The minimum direct gaps of 9 crystals that contain bromine were computed at the HSE06@PBE level with GPAW 26.7.0. The table below gives the results. Before these calculations, the structures were relaxed with PBEsol. The mean atomic mass in the table was not a calculated result but followed from the formula.

\begin{tabular}{lrrr}
\hline
crystal & structure & mean atomic mass (u) & minimum direct gap (eV) \\
\hline
CsAgPb2Br6 & P4/mmm & 113 & 2.33 \\
Ba5Br8Cl2 & P4/n & 93 & 5.62 \\
Cs2Pb2Br3Cl3 & P-4m2 & 103 & 2.19 \\
LiBr & wurtzite & 43 & 6.07 \\
Cs2AgBiIBr5 & I4mm & 111 & 3.12 \\
Rb3BrCl2 & P-3m1 & 68 & 5.70 \\
Cs3KIBrCl2 & P4/mmm & 89 & 5.12 \\
PbBr2 & rutile & 122 & 3.31 \\
BaBr2 & P-62m & 99 & 4.89 \\
\hline
\end{tabular}

The largest minimum direct gap in the table belonged to LiBr (6.07 eV), the smallest to Cs2Pb2Br3Cl3 (2.19 eV). In general, the mean atomic mass was lower where the minimum direct gap was larger. PbBr2 (minimum direct gap 3.31 eV, mean atomic mass 122 u) and Cs2Pb2Br3Cl3 (minimum direct gap 2.19 eV, mean atomic mass 103 u) did not fit: the crystal with the larger minimum direct gap had the higher mean atomic mass. The 3 crystals that contain lead had a mean minimum direct gap of 2.61 eV. The others had a mean of 5.09 eV.

These calculations did not show whether all of these crystals can be made, and some exist only on paper.